The table below lists the maximum zone-centre phonon frequency without LO shift, effective hole mass and minimum direct gap of 15 crystals that contain gallium, as calculated with r2SCAN+D3(BJ)-ATM in the unnamed code.

```
crystal      structure  max. phonon at Γ, no LO shift (cm⁻¹)  hole mass (mₑ)  minimum direct gap (eV)
GaInSe2            R3m                                 269.1            0.26                    0.922
Ga3InTe2Se2       P3m1                                 289.2            0.33                    0.601
Ga3InTeSe3        P3m1                                 296.5            0.27                    0.817
GaSe            P6_3mc                                 309.7            0.33                    1.490
GaAlSb2           P3m1                                 324.3            0.14                    0.560
GaInS2             R3m                                 329.5            0.42                    1.490
GaInS2           P-6m2                                 339.1            0.52                    1.565
GaS             P6_3mc                                 365.9            0.50                    2.270
GaP           wurtzite                                 380.1            0.29                    1.771
AlGa2As2P         P3m1                                 436.8            0.21                    1.524
GaAlP2            P3m1                                 446.2            0.35                    2.093
CaGaAsO         P6_3mc                                 646.5            0.24                    2.279
GaN           wurtzite                                 702.4            0.44                    2.395
AlGaAu2O4         R-3m                                 741.3            0.40                    2.168
YV2GaO8            I-4                                 858.5            1.81                    2.279
```

As a rule, though not always, the crystals whose maximum zone-centre phonon frequency without LO shift is higher are also those whose minimum direct gap is larger. Compare GaAlSb2 with GaInSe2. The maximum zone-centre phonon frequency without LO shift of GaAlSb2 is 324.3 cm⁻¹, that of GaInSe2 269.1 cm⁻¹, and yet the minimum direct gap of GaAlSb2 (0.560 eV) is smaller than that of GaInSe2 (0.922 eV). Likewise, AlGa2As2P and GaS do not follow the pattern. The maximum zone-centre phonon frequency without LO shift of AlGa2As2P is higher than that of GaS (436.8 cm⁻¹ and 365.9 cm⁻¹ respectively), whereas its minimum direct gap is smaller (1.524 eV against 2.270 eV). If we separate the 3 crystals that contain oxygen from the rest, we find a mean maximum zone-centre phonon frequency without LO shift of 748.8 cm⁻¹ for them and of 374.1 cm⁻¹ for the others.